The table below lists band gap and ionisation energy for 6 films that contain oxygen. All values are calculated, using MS2 in GPAW. I didn't relax the structures with the method used here. They had been relaxed with r2SCAN beforehand.

\begin{tabular}{lrrrr}
\hline
crystal & crystal structure & film & band gap (eV) & ionisation energy (eV) \\
\hline
Rb2CO3(10-11) & P6\_3/mcm & 6.1 Å & 2.596 & 3.207 \\
PbSO3(010) & P2\_1/m & 8.0 Å & 2.707 & 6.129 \\
Li2O(111) & antifluorite & 5.3 Å & 2.995 & 3.939 \\
HfO2(100) & P4\_2/nmc & 8.8 Å & 3.432 & 5.169 \\
SiO2(0001) & P3\_221 & 9.1 Å & 4.260 & 8.514 \\
SiGeO4(100) & P2\_1 & 4.3 Å & 4.767 & 8.540 \\
\hline
\end{tabular}

Band gap and ionisation energy tend to go together. Where the band gap is larger, the ionisation energy is usually higher too. The trend breaks for Li2O(111) and PbSO3(010). Their band gaps are 2.995 eV and 2.707 eV, their ionisation energies 3.939 eV and 6.129 eV. So Li2O(111) has the larger band gap but a lower ionisation energy. Of all these crystals, SiGeO4(100) has the largest band gap and Rb2CO3(10-11) the smallest. The values are 4.767 eV and 2.596 eV.